## Point defects in crystals that contain germanium and their calculated outward shift of the neighbours, gap between filled and empty levels and maximum shift of a host atom

The table below lists the outward shift of the neighbours, gap between filled and empty levels and maximum shift of a host atom of 12 point defects in crystals that contain germanium, calculated with PBEsol in VASP.

| crystal | crystal structure | defect | mean outward shift of neighbours (Å) | gap between filled and empty levels (eV) | max. shift of a host atom (Å) |
|---|---|---|---|---|---|
| ZnCdGe2O6 | R3 | Ge vacancy (site 2 of 2), cell of 39 atoms | 0.305 | 0.00 | 0.46 |
| Cd4SiGeO8 | P2/m | O vacancy (next to 1 Si), cell of 27 atoms | 0.214 | 0.00 | 0.21 |
| Si4Ge5Pb | I-4 | Pb-on-Ge antisite (next to 4 Si), cell of 30 atoms | 0.183 | 0.36 | 0.18 |
| GeBiSbTe4 | – | Te vacancy (next to 3 Ge), sheet, cell of 27 atoms | 0.164 | 0.02 | 0.20 |
| Si3Ge3N8 | R-3m | Si vacancy, cell of 27 atoms | 0.161 | 0.00 | 0.27 |
| Mg4SiGeO8 | P3m1 | Mg vacancy (site 1 of 2), cell of 27 atoms | 0.136 | 0.00 | 0.16 |
| Mg2GeSnO6 | R3 | Ge-on-Mg antisite (site 1 of 2), cell of 40 atoms | 0.103 | 1.38 | 0.19 |
| TiNiGe | Pnma | Ni vacancy, cell of 23 atoms | −0.022 | 0.00 | 0.16 |
| SiGeO4 | Cmmm | Si-on-Ge antisite, −2.25% biaxial strain in the (001) plane, cell of 24 atoms | −0.064 | 3.40 | 0.08 |
| GeSnO4 | Cmmm | O vacancy (next to 1 Ge and 2 Sn), cell of 23 atoms | −0.099 | 1.42 | 0.20 |
| Hf2GeSnO8 | Pmmm | O vacancy (site 1 of 6), cell of 23 atoms | −0.142 | 1.91 | 0.74 |
| HfGeO4 | I4_1/a | O vacancy, cell of 23 atoms | −0.347 | 2.90 | 0.35 |

Among the crystals considered, the Ge vacancy in ZnCdGe2O6 has the largest outward shift of the neighbours (0.305 Å) and the O vacancy in HfGeO4 the smallest (−0.347 Å). In general, a larger gap between filled and empty levels is accompanied by a smaller outward shift of the neighbours. Not all crystals follow this pattern. The gap between filled and empty levels is larger for the Pb-on-Ge antisite in Si4Ge5Pb (0.36 eV) than for the Ni vacancy in TiNiGe (0.00 eV), whereas the outward shift of the neighbours of the Pb-on-Ge antisite in Si4Ge5Pb (0.183 Å) is larger than that of the Ni vacancy in TiNiGe (−0.022 Å).